**Crystals that contain zirconium: Fermi velocity and density of states near the Fermi level**

This table contains Fermi velocity and density of states near the Fermi level of 14 crystals that contain zirconium. The values come from SCAN calculations run in VASP 6.6.1. Relaxation of the structures had been done separately with PBEsol. Mean atomic mass is given for reference and is fixed by the formula of each crystal.

```
crystal	mean atomic mass (u)	mean Fermi velocity (×10⁵ m/s)	DOS within 0.2 eV of the Fermi level (states/eV per atom)
ZrWC2 (P-6m2)	74.8	5.41	0.152
ZrMoN2 (P-6m2)	53.8	2.32	0.221
ZrN (rock salt)	52.6	10.71	0.315
ZrTiN2 (R-3m)	41.8	7.09	0.376
ZrTiN2 (P4/mmm)	41.8	7.67	0.396
ZrSi (Cmmm)	59.7	4.98	0.409
ZrWN2 (R-3m)	75.8	6.54	0.417
ZrMoN2 (R-3m)	53.8	5.02	0.492
ZrAg2 (I4/mmm)	102.3	2.59	0.506
ZrAg (P4/nmm)	99.5	5.24	0.522
LuZrTaV (Pmm2)	124.5	3.33	0.953
ScZrTaV (Pmm2)	92.0	3.32	0.983
ZrCu (R-3m)	77.4	4.07	1.031
ZrCu (CsCl type)	77.4	2.79	1.414
```

A higher density of states near the Fermi level mostly goes with a higher mean atomic mass in this table. The tendency does not hold for ZrTiN2 (P4/mmm) compared with ZrWC2. With density of states near the Fermi level values of 0.396 states/eV per atom and 0.152 states/eV per atom, their mean atomic masses are 41.8 u and 74.8 u, so the mean atomic mass of ZrTiN2 (P4/mmm) is lower. Of all entries, ZrCu (CsCl type) shows the highest density of states near the Fermi level (1.414 states/eV per atom) and ZrWC2 the lowest (0.152 states/eV per atom). Separating the 6 crystals that contain nitrogen from the others gives mean densities of states near the Fermi level of 0.369 states/eV per atom and 0.746 states/eV per atom, respectively.